Calculated work function and density of states near the Fermi level for films with (010) faces

For 11 films with (010) faces, work function and density of states near the Fermi level were computed with vdW-DF-C09, using SIESTA, and are collected below. The geometries used here come from an earlier relaxation with PBEsol.

```
crystal          crystal structure                     film  work function (eV)  DOS within 0.2 eV of the Fermi level (states/eV per atom)
HfTiSi4(010)                  Amm2                    3.6 Å               4.480                                                      1.114
TaW3(010)                     Cmmm                    4.5 Å               4.523                                                      1.107
RuWO4(010)                    Cmmm                    3.4 Å               5.865                                                      1.069
Zr2ZnAl2Ni(010)               C2/m                    3.8 Å               3.860                                                      0.981
ZrRuP(010)                    Pnma                    3.9 Å               3.942                                                      0.779
Ti2SiGe(010)                  Cmmm                    6.5 Å               3.467                                                      0.662
TiSi2(010)                    Fddd                   10.2 Å               4.549                                                      0.559
Al3Ag(010)                    R-3m                    5.8 Å               4.029                                                      0.392
PdPtSiGe(010)               Pmc2_1                   12.2 Å               4.323                                                      0.383
Cu2GeTe3(010)                    –  13 Å, Te at the surface               4.579                                                      0.164
Si5C3(010)                      Cm                    4.8 Å               4.664                                                      0.113
```

Of all entries, HfTiSi4(010) comes out with the highest density of states near the Fermi level (1.114 states/eV per atom) and Si5C3(010) with the lowest density of states near the Fermi level (0.113 states/eV per atom). For this set, density of states near the Fermi level shows no obvious dependence on work function. The work function of TaW3(010) is 4.523 eV, close to the 4.579 eV of Cu2GeTe3(010), yet the density of states near the Fermi level is 1.107 states/eV per atom for one and 0.164 states/eV per atom for the other.